**Films that contain zinc: calculated minimum direct gap, electron affinity and ionisation energy**

The table lists minimum direct gap, electron affinity and ionisation energy for 8 films that contain zinc, all calculated at the optB88-vdW level with CP2K. Structures used here were first relaxed at the PBEsol level.

```
crystal          crystal structure    film  minimum direct gap (eV)  electron affinity (eV)  ionisation energy (eV)
Sr2ZnAsP(100)               Cmc2_1   6.3 Å                     0.22                   3.592                   3.806
BaZn2P2(101)                I4/mmm   3.8 Å                     0.50                   3.809                   4.306
ZnCd2Te3(010)                 Imm2  20.2 Å                     1.23                   3.997                   5.230
Zn5TeSe2S2(100)               Imm2   6.0 Å                     1.41                   3.941                   5.354
ZnCd4Se3S2(100)               Imm2   6.2 Å                     1.71                   4.120                   5.833
MgZn3O4(010)                    Cm   8.1 Å                     1.74                   4.417                   6.155
Zn5SeS4(11-20)                 R3m   5.7 Å                     2.45                   3.778                   6.232
MgZnS2(11-20)                  R3m   3.9 Å                     3.12                   3.587                   6.705
```

Ranking the crystals by ionisation energy gives the same sequence as ranking them by minimum direct gap, entry for entry. The 4 crystals that contain sulfur have a mean minimum direct gap of 2.17 eV. The others average 0.92 eV.